We calculate the band gaps of 10 crystals that contain germanium with PBE+D3 in Quantum ESPRESSO and collect the values in the table below. All structures were relaxed with PBE before these calculations. The mean atomic mass is not a result of the calculations but follows from the formula.

```json
[
  {"crystal": "Si2GeO6", "structure": "C222", "mean atomic mass (u)": 25, "band gap (eV)": 4.51},
  {"crystal": "SiGeO4", "structure": "P2_1", "mean atomic mass (u)": 27, "band gap (eV)": 4.04},
  {"crystal": "SiGe5N8", "structure": "I-4", "mean atomic mass (u)": 36, "band gap (eV)": 2.01},
  {"crystal": "GeSe2", "structure": "I-42d", "mean atomic mass (u)": 77, "band gap (eV)": 1.61},
  {"crystal": "GeO2", "structure": "P4_2/mnm", "mean atomic mass (u)": 35, "band gap (eV)": 1.24},
  {"crystal": "Si2Ge3PbN8", "structure": "Pm", "mean atomic mass (u)": 42, "band gap (eV)": 1.18},
  {"crystal": "LaSiGe", "structure": "I-4m2", "mean atomic mass (u)": 80, "band gap (eV)": 0.00},
  {"crystal": "GePb2C", "structure": "P-4m2", "mean atomic mass (u)": 125, "band gap (eV)": 0.00},
  {"crystal": "GeSn2C", "structure": "P-4m2", "mean atomic mass (u)": 81, "band gap (eV)": 0.00},
  {"crystal": "Si3GeSnC3", "structure": "P3m1", "mean atomic mass (u)": 39, "band gap (eV)": 0.00}
]
```

Crystals that contain oxygen (3 of them) reach a mean band gap of 3.26 eV, against 0.69 eV for the rest. The table shows a tendency for the mean atomic mass to decrease as the band gap increases. Compare GeSe2 with Si3GeSnC3: GeSe2 has the larger band gap (1.61 eV versus 0.00 eV) but the higher mean atomic mass (77 u versus 39 u).